### Calculated outward shift of the neighbours, defect formation energy and maximum atomic spin moment of point defects in crystals that contain aluminium

The table below gives outward shift of the neighbours, defect formation energy and maximum atomic spin moment for 13 point defects in crystals that contain aluminium. All values were obtained from PBEsol calculations carried out in VASP.

| crystal | crystal structure | defect | mean outward shift of neighbours (Å) | defect formation energy (eV) | max. spin moment of an atom (μB) |
|---|---|---|---|---|---|
| AlFe2Mo | I4/mmm | Al-on-Mo antisite, cell of 32 atoms | 0.02 | -1.1 | 0.76 |
| Al2CoCu | P4/mmm | Cu vacancy, cell of 31 atoms | -0.02 | 0.6 | 0.35 |
| ScAl2In3N6 | P3m1 | In vacancy (site 2 of 3), cell of 35 atoms | 0.10 | 6.2 | 0.50 |
| EuAl2 | cubic Laves | Al-on-Eu antisite, cell of 24 atoms | -0.02 | 0.4 | 6.52 |
| ScAlO3 | R32 | Al vacancy, cell of 39 atoms | 0.25 | 11.9 | 0.26 |
| Al2Ga2InN5 | Cm | Ga vacancy (site 2 of 2), cell of 29 atoms | 0.21 | 7.5 | 0.46 |
| Al4GaN5 | R3m | Al vacancy (site 2 of 4), cell of 39 atoms | 0.24 | 9.2 | 0.23 |
| MnAlCu2 | Heusler | Cu vacancy, cell of 31 atoms | -0.09 | 1.0 | 3.35 |
| AlN | rock salt | N vacancy, +0.8% biaxial strain in the (111) plane, cell of 31 atoms | 0.00 | 6.5 | 0.03 |
| AlInBN3 | Cm | N vacancy (site 5 of 6), cell of 35 atoms | 0.01 | 3.8 | 0.10 |
| AlIn2N3 | Cm | In vacancy (site 3 of 4), cell of 35 atoms | 0.09 | 6.2 | 0.43 |
| CeAl2 | cubic Laves | Al-on-Ce antisite, cell of 24 atoms | -0.01 | 0.0 | 0.43 |
| AlGaIn2N4 | Pc | In vacancy (site 2 of 2), cell of 31 atoms | 0.44 | 5.0 | 0.34 |

A larger outward shift of the neighbours is mostly accompanied by a higher defect formation energy in this set, though not in every case. The Al-on-Mo antisite in AlFe2Mo runs against this trend. Its outward shift of the neighbours is larger than that of the Cu vacancy in MnAlCu2 (0.02 Å against -0.09 Å), yet its defect formation energy is lower (-1.1 eV against 1.0 eV). Averaged over the 3 crystals that contain gallium, the outward shift of the neighbours is 0.30 Å. For the remaining crystals, the average is 0.03 Å. The largest outward shift of the neighbours in the table belongs to the In vacancy in AlGaIn2N4 (0.44 Å), and the smallest to the Cu vacancy in MnAlCu2 (-0.09 Å).

Each defect is neutral, and its energy is defined for atoms exchanged with the pure elements.